The table lists the band gaps of 6 crystals of space group Pmm2 that contain oxygen, calculated with TPSS in VASP. These calculations were performed on structures previously relaxed with r2SCAN+rVV10. The values of mean atomic mass were taken from the formulas and were not part of the computed results.

| crystal | mean atomic mass (u) | band gap (eV) |
|---|---|---|
| Ca2TaBiO6 | 56.6 | 1.71 |
| TaPb2BiO6 | 90.0 | 1.40 |
| TaSn2BiO6 | 72.3 | 1.60 |
| Cr2TeI2O | 83.6 | 0.00 |
| Sr2TaBiO6 | 66.1 | 1.90 |
| Cr2SI2O | 67.6 | 0.36 |

The mean atomic mass tended to be lower where the band gap was larger, with some exceptions. Compared with Cr2TeI2O, TaPb2BiO6 had a larger band gap (1.40 eV against 0.00 eV) but a higher mean atomic mass (90.0 u against 83.6 u), contrary to the trend. Of the crystals in the table, Sr2TaBiO6 had the largest band gap (1.90 eV) and Cr2TeI2O the smallest band gap (0.00 eV).